In this example, GPAW and PBE were used to calculate the band gaps for 9 crystals that contain gallium, and the results are collected in the table below. As a preparation step, all crystal structures were relaxed with PBEsol. Keep in mind that the mean atomic mass needs no calculation of this kind, since the formula already fixes it.

```
crystal     structure  band gap (eV)  mean atomic mass (u)
AlGaB2O6          R-3           4.99                 21.43
ScGaO3            R-3           4.40                 32.54
ScAl6GaN8        C2/m           2.66                 24.29
Al4GaP5           I-4           1.60                 33.25
AlGaAsP            C2           1.26                 50.65
AlGaAg2O4        P2/m           1.13                 47.06
Al2GaSb3           Cc           0.96                 81.49
Al3GaSb4         Amm2           0.55                 79.71
Lu2GaPt8Sb        R3m           0.00                175.17
```

One trend stands out: when the mean atomic mass is higher, the band gap is in most cases smaller. Exceptions do occur, such as ScGaO3 compared with ScAl6GaN8. With 32.54 u against 24.29 u, ScGaO3 has the higher mean atomic mass, but its band gap (4.40 eV) is larger than that of ScAl6GaN8 (2.66 eV).

If we average separately, the 3 crystals that contain oxygen reach a mean band gap of 3.51 eV, and the rest reach 1.17 eV. Among these crystals, AlGaB2O6 has the largest band gap (4.99 eV). The smallest value, 0.00 eV, is found for Lu2GaPt8Sb.